### Calculated formation energy and mean nearest-neighbour distance of crystals of three elements

The formation energy and mean nearest-neighbour distance of 9 crystals of three elements are shown below. They were computed with GPAW at the r2SCAN level.

```
crystal            formation energy (eV/atom)  mean nearest-neighbour distance (Å)
LaLuB12 (Fm-3m)                         -0.48                                 1.84
VAlFe2 (Heusler)                        -0.25                                 2.46
In4AsP3 (Pm)                            -0.38                                 2.56
WSiAs (P4/nmm)                          -0.05                                 2.57
Al4NiCu (C2/m)                          -0.21                                 2.60
Sr2ZnAs2 (I4/mmm)                       -1.05                                 2.61
NaAlPt3 (P6/mmm)                        -0.64                                 2.61
BaSnS2 (P2_1/c)                         -1.51                                 2.71
Ag3Au3Sn2 (P-6m2)                       -0.01                                 2.95
```

No clear link between the mean nearest-neighbour distance and the formation energy appears in these data. Al4NiCu and Sr2ZnAs2 have nearly the same mean nearest-neighbour distance, 2.60 Å and 2.61 Å. Their formation energy differs clearly, at -0.21 eV/atom and -1.05 eV/atom.